All values in the table come from PET-OMat-S calculations in UPET 0.3.1, and they cover the change in volume per atom and distance to the site's neighbours of 8 gallium-doped crystals.

| crystal | crystal structure | defect | change in volume (%) | mean distance to neighbours (Å) |
|---|---|---|---|---|
| Mg2SiSnN4 | I-4 | Ga-doped, +3% biaxial strain in the (001) plane, cell of 32 atoms | 1.8 | 1.9647 |
| SiGeSnN4 | Imma | Ga-doped, cell of 28 atoms | 0.8 | 2.0769 |
| BAs | zinc blende | Ga-doped, cell of 32 atoms | 3.8 | 2.3368 |
| Si6Ge5C | Cm | Ga-doped, cell of 36 atoms | 0.6 | 2.4175 |
| Al2AsP | R3m | Ga-doped, cell of 32 atoms | 0.0 | 2.4651 |
| ZnCd3Se2S2 | P3m1 | Ga-doped, cell of 32 atoms | 0.9 | 2.5427 |
| AuSn2 | Pbca | Ga-doped, cell of 24 atoms | −1.4 | 2.7710 |
| HfAl3 | I4/mmm | Ga-doped, cell of 32 atoms | 0.0 | 2.9013 |

In terms of change in volume per atom, the range runs from −1.4 % for Ga-doped AuSn2 up to 3.8 % for Ga-doped BAs. On the whole, the change in volume per atom falls as the distance to the site's neighbours rises in this table. Ga-doped ZnCd3Se2S2 doesn't follow this. Its distance to the site's neighbours is larger than that of Ga-doped Si6Ge5C (2.5427 Å against 2.4175 Å), yet its change in volume per atom, 0.9 %, is larger than the 0.6 % of Ga-doped Si6Ge5C.